### Band gaps of crystals of space group R-3

For 13 crystals of space group R-3, the table gives the band gaps as revTPSS calculations in VASP 6.6.1 yield them. A prior relaxation with r2SCAN supplies the crystal structures for these calculations. We derive the mean atomic mass from the formula rather than from the calculations.

\begin{tabular}{lrr}
\hline
crystal & band gap (eV) & mean atomic mass (u) \\
\hline
AgNbO3 & 2.250 & 50 \\
Al10CuMo & 0.000 & 36 \\
CoPtBr6 & 0.745 & 92 \\
MgSiO3 & 6.328 & 20 \\
CoPtF6 & 1.273 & 46 \\
Al10CuW & 0.000 & 43 \\
CoSnO3 & 0.289 & 45 \\
Sn & 0.000 & 119 \\
TaAl10Cu & 0.000 & 43 \\
CdSnO3 & 1.199 & 56 \\
CoPtCl6 & 1.016 & 58 \\
Ba2TaBiO6 & 2.550 & 76 \\
TiCoO3 & 0.703 & 31 \\
\hline
\end{tabular}

In this set, the band gap does not follow the mean atomic mass in any recognizable way. The band gap drops step by step as one element descends its group: CoPtF6 1.273 eV, CoPtCl6 1.016 eV, CoPtBr6 0.745 eV.